The following table holds calculated transverse speed of sound, Poisson's ratio and minimum optical phonon frequency for 11 crystals that contain niobium. The calculations used MACE-MPA-0 and were run in MACE 0.3.16.

```json
[
  {"crystal": "NbVN", "structure": "P3m1", "transverse speed of sound (km/s)": 2.555, "Poisson's ratio": 0.405, "min. optical phonon at Γ (cm⁻¹)": 132},
  {"crystal": "HfNb3Ge4", "structure": "Pmmn", "transverse speed of sound (km/s)": 2.329, "Poisson's ratio": 0.361, "min. optical phonon at Γ (cm⁻¹)": -54},
  {"crystal": "Ti3Nb2Ru5", "structure": "P2/m", "transverse speed of sound (km/s)": 2.706, "Poisson's ratio": 0.359, "min. optical phonon at Γ (cm⁻¹)": 85},
  {"crystal": "NbBiO4", "structure": "Cmmm", "transverse speed of sound (km/s)": 2.892, "Poisson's ratio": 0.338, "min. optical phonon at Γ (cm⁻¹)": -175},
  {"crystal": "SrCaNb2O6", "structure": "Pmm2", "transverse speed of sound (km/s)": 3.453, "Poisson's ratio": 0.332, "min. optical phonon at Γ (cm⁻¹)": 58},
  {"crystal": "TiNbO4", "structure": "Pmn2_1", "transverse speed of sound (km/s)": 3.904, "Poisson's ratio": 0.329, "min. optical phonon at Γ (cm⁻¹)": 46},
  {"crystal": "Hf3NbO8", "structure": "Cmmm", "transverse speed of sound (km/s)": 3.302, "Poisson's ratio": 0.325, "min. optical phonon at Γ (cm⁻¹)": -182},
  {"crystal": "NbSiC2", "structure": "R3m", "transverse speed of sound (km/s)": 3.788, "Poisson's ratio": 0.312, "min. optical phonon at Γ (cm⁻¹)": 142},
  {"crystal": "TaNb4N5", "structure": "P-6m2", "transverse speed of sound (km/s)": 4.299, "Poisson's ratio": 0.312, "min. optical phonon at Γ (cm⁻¹)": 82},
  {"crystal": "TaNbAl4", "structure": "Imma", "transverse speed of sound (km/s)": 3.247, "Poisson's ratio": 0.302, "min. optical phonon at Γ (cm⁻¹)": 81},
  {"crystal": "TiTaNb2C4", "structure": "P2/m", "transverse speed of sound (km/s)": 4.800, "Poisson's ratio": 0.244, "min. optical phonon at Γ (cm⁻¹)": 118}
]
```

In this table, the transverse speed of sound and the minimum optical phonon frequency are not related in any clear way. Frequencies listed with a minus sign are imaginary. A structure with an imaginary mode is not stable in this form.